Elastic constant C11, elastic constant C33, bulk modulus and maximum zone-centre phonon frequency without LO shift of crystals that contain lead

For 16 crystals that contain lead, we calculated the elastic constant C11, elastic constant C33, bulk modulus and maximum zone-centre phonon frequency without LO shift. The calculations used PET-OMat-S and were carried out in UPET.

| crystal | C11 (GPa) | C33 (GPa) | bulk modulus (GPa) | max. phonon at Γ, no LO shift (cm⁻¹) |
|---|---|---|---|---|
| HgPdPb4 (I422) | 71.8 | 90.2 | 47 | 128.6 |
| MoPb2 (P6_222) | 118.5 | 178.3 | 92 | 145.8 |
| La5Pb3Br (P6_3/mcm) | 96.5 | 54.2 | 47 | 153.8 |
| Ge2Pb3Te5 (R-3m) | 73.8 | 64.0 | 44 | 155.3 |
| MgPbS2 (P4/mmm) | 101.5 | 135.8 | 59 | 195.1 |
| Ge3Pb (P-4m2) | 79.4 | 67.8 | 46 | 231.2 |
| CdPb3S4 (R-3m) | 76.5 | 82.9 | 56 | 235.8 |
| Li4InAuPb2 (R-3m) | 67.7 | 75.6 | 39 | 313.0 |
| TiCo6Si3Pb3 (P3m1) | 177.3 | 318.1 | 142 | 380.3 |
| GePb2C (P-4m2) | 71.0 | 65.4 | 54 | 415.0 |
| Si5Pb (P3m1) | 118.3 | 133.6 | 66 | 468.3 |
| VSnPbC (P3m1) | 105.0 | 122.7 | 63 | 531.8 |
| TiSnPbC (P3m1) | 107.5 | 121.8 | 65 | 609.5 |
| Ti4AlPbC2 (P-6m2) | 261.0 | 248.6 | 127 | 624.9 |
| Si5SnPbC5 (P3) | 286.3 | 321.0 | 141 | 741.0 |
| Si3Pb3N8 (P-6) | 163.6 | 267.4 | 98 | 866.8 |

The bulk modulus is highest for TiCo6Si3Pb3 (142 GPa) and lowest for Li4InAuPb2 (39 GPa). In most cases, the crystals with the higher bulk modulus also show the higher elastic constant C11. The tendency does not hold for GePb2C and Ge3Pb. Of the two, GePb2C has the higher bulk modulus, at 54 GPa compared with 46 GPa. But its elastic constant C11 of 71.0 GPa is lower than the 79.4 GPa of Ge3Pb. Among the crystals, 4 contain silicon. Their mean bulk modulus is 112 GPa, compared with 62 GPa for the others.